**Crystals that contain tellurium: density of states near the Fermi level and maximum atomic spin moment**

Below are density of states near the Fermi level and maximum atomic spin moment of 12 crystals that contain tellurium, calculated with LDA using CP2K.

```
crystal           DOS within 0.2 eV of the Fermi level (states/eV per atom)  max. spin moment of an atom (μB)
FeTe2 (P6_3/mmc)                                                      0.564                               2.1
MnAsTe3 (C2/m)                                                        0.507                               3.1
MnZnTe2 (Pnnm)                                                        0.587                               3.6
MnPTe3 (C2/m)                                                         0.513                               3.0
FeTe (P4/nmm)                                                         0.629                               2.3
CrCuTe2 (P-4m2)                                                       0.482                               3.5
MnZnTe2 (R3m)                                                         0.184                               4.6
VBiTe4 (P-6m2)                                                        0.621                               1.0
FeTe (rock salt)                                                      2.111                               2.8
CrPTe3 (C2/m)                                                         0.348                               3.2
Fe4Te3S (Amm2)                                                        0.852                               2.1
Cr2AlCuTe6 (R3)                                                       0.511                               3.2
```

At 2.111 states/eV per atom, the density of states near the Fermi level of FeTe (rock salt) is the highest here. The density of states near the Fermi level of MnZnTe2 (R3m), 0.184 states/eV per atom, is the lowest. Crystals with a higher density of states near the Fermi level mostly have a smaller maximum atomic spin moment. An exception: MnZnTe2 (Pnnm) has a higher density of states near the Fermi level than MnAsTe3 (0.587 states/eV per atom, 0.507 states/eV per atom), and still its maximum atomic spin moment is larger (3.6 μB, 3.1 μB). Split the table: the 4 crystals that contain iron average 1.039 states/eV per atom in density of states near the Fermi level, the others 0.469 states/eV per atom.